Computed change in volume per atom and distance to the site's neighbours of point defects in crystals that contain indium

For each of 10 point defects in crystals that contain indium, the table gives the change in volume per atom and distance to the site's neighbours as calculated with SevenNet-0 in SevenNet 0.13.0.

| crystal | crystal structure | defect | change in volume (%) | mean distance to neighbours (Å) |
|---|---|---|---|---|
| Sc3In2N5 | R-3m | 16.7% Ti | −1.74 | 2.196 |
| InAs | zinc blende | Al-doped, cell of 32 atoms | −1.42 | 2.508 |
| Cs2NaInF6 | Fm-3m | K-doped, cell of 40 atoms | 3.57 | 2.512 |
| AlInAsP | P3m1 | Si-doped, cell of 36 atoms | −0.08 | 2.528 |
| In4AsP3 | R3m | Ge-doped, cell of 32 atoms | 0.23 | 2.611 |
| In2AsP | P-4m2 | 25% Cd | 1.10 | 2.641 |
| Al2GaInSb4 | P-4m2 | Zn-doped, cell of 32 atoms | −0.50 | 2.680 |
| In5BiSb4 | Imm2 | 25% Se | −0.98 | 2.832 |
| InSb | wurtzite | 6.25% Cd | −0.43 | 2.852 |
| Nb2InC | P6_3/mmc | 25% Cd | 0.10 | 3.151 |

Of the crystals in the table, Nb2InC with 25% Cd has the largest distance to the site's neighbours, at 3.151 Å, and Sc3In2N5 with 16.7% Ti has the smallest distance to the site's neighbours, at 2.196 Å. I see no clear connection between the change in volume per atom and the distance to the site's neighbours of these crystals.